I calculated the band gap, in-plane Young's modulus and mean nearest-neighbour distance of 7 sheets that contain zirconium with r2SCAN, running VASP, and set out the values in the table below.

| crystal | band gap (eV) | in-plane Young's modulus (N/m) | mean nearest-neighbour distance (Å) |
|---|---|---|---|
| ZrTe2 | 0.000 | 47.14 | 2.9148 |
| ZrTiS6 | 0.897 | 90.56 | 2.2893 |
| ZrSe2 | 0.904 | 68.15 | 2.6977 |
| ZrS3 | 1.544 | 91.78 | 2.3347 |
| ZrTiP2Cl2 | 1.933 | 60.00 | 2.4883 |
| ZrHfP2Cl2 | 2.392 | 60.02 | 2.5631 |
| ZrO2 | 4.957 | 159.56 | 2.1155 |

On the whole, crystals with a larger mean nearest-neighbour distance have a lower in-plane Young's modulus, although there are exceptions. Consider ZrSe2 and ZrTiP2Cl2. The mean nearest-neighbour distance is 2.6977 Å for ZrSe2 and 2.4883 Å for ZrTiP2Cl2, so ZrSe2 has the larger mean nearest-neighbour distance. Its in-plane Young's modulus, however, is higher: 68.15 N/m, as against 60.00 N/m. The highest in-plane Young's modulus in the table belongs to ZrO2 and the lowest to ZrTe2.